For 13 point defects in crystals that contain gold, the distance to the site's neighbours and change in volume per atom were calculated with SevenNet-l3i5. The calculations were performed with SevenNet, and the results are collected in the table.

| crystal | crystal structure | defect | mean distance to neighbours (Å) | change in volume (%) |
|---|---|---|---|---|
| LaAuO2 | R-3m | 14.3% Ni | 1.78 | -1.14 |
| GaAuO2 | P6_3/mmc | 25% Zn | 2.07 | 0.47 |
| Li3Au | Fm-3m | Ni-doped, cell of 32 atoms | 2.64 | -2.44 |
| AuSb2 | Pa-3 | Li-doped, cell of 24 atoms | 2.81 | -0.75 |
| MnAu2 | I4/mmm | Ga-doped, cell of 27 atoms | 2.82 | 0.05 |
| In2AuSn2 | C222 | 8.33% As | 2.83 | -0.77 |
| CuAu5Sn6 | R-3 | 20% Zn | 2.84 | -1.18 |
| AuPt7 | Fm-3m | Ag-doped, cell of 32 atoms | 2.85 | 0.30 |
| Au | fcc | Zn-doped, cell of 27 atoms | 2.89 | -0.85 |
| Au5Sn | R32 | V-doped, cell of 24 atoms | 2.89 | -2.57 |
| TiAu4 | I4/m | 16.7% V | 2.90 | -0.09 |
| Ti3Au | Pm-3n | Hf-doped, cell of 32 atoms | 3.02 | 1.15 |
| Ca2AuAs | Immm | 12.5% Na, −3% biaxial strain in the (110) plane | 3.31 | -0.86 |

The change in volume per atom does not follow the distance to the site's neighbours in any clear way for these crystals.